We ran WC calculations in FLEUR for 8 crystals that contain scandium and report their minimum direct gaps in the following table. All structures were first relaxed with PBEsol and then used as they were. The mean atomic mass is listed for reference and follows from the formula, not from any calculation.

\begin{tabular}{lrrr}
\hline
crystal & structure & mean atomic mass (u) & minimum direct gap (eV) \\
\hline
ScNiBi & half-Heusler & 104 & 1.05 \\
Ba2ScTaO6 & P4/mmm & 60 & 1.22 \\
Sc3AlIn2N6 & C2/m & 40 & 1.33 \\
Y2ScAlN4 & R-3m & 38 & 1.20 \\
Sc3InN4 & R-3m & 38 & 1.60 \\
ScAl2InN4 & P3m1 & 34 & 1.55 \\
Sc2ZnO4 & spinel & 31 & 3.02 \\
ScAl2N3 & P3m1 & 23 & 3.00 \\
\hline
\end{tabular}

As a rule, the minimum direct gap tends to be smaller where the mean atomic mass is higher. Against the tendency, the minimum direct gap of Sc3AlIn2N6 is larger than that of Y2ScAlN4 (1.33 eV against 1.20 eV), even though Sc3AlIn2N6 has the higher mean atomic mass (40 u against 38 u). At the top of the range in minimum direct gap sits Sc2ZnO4 with 3.02 eV, and at the bottom ScNiBi with 1.05 eV.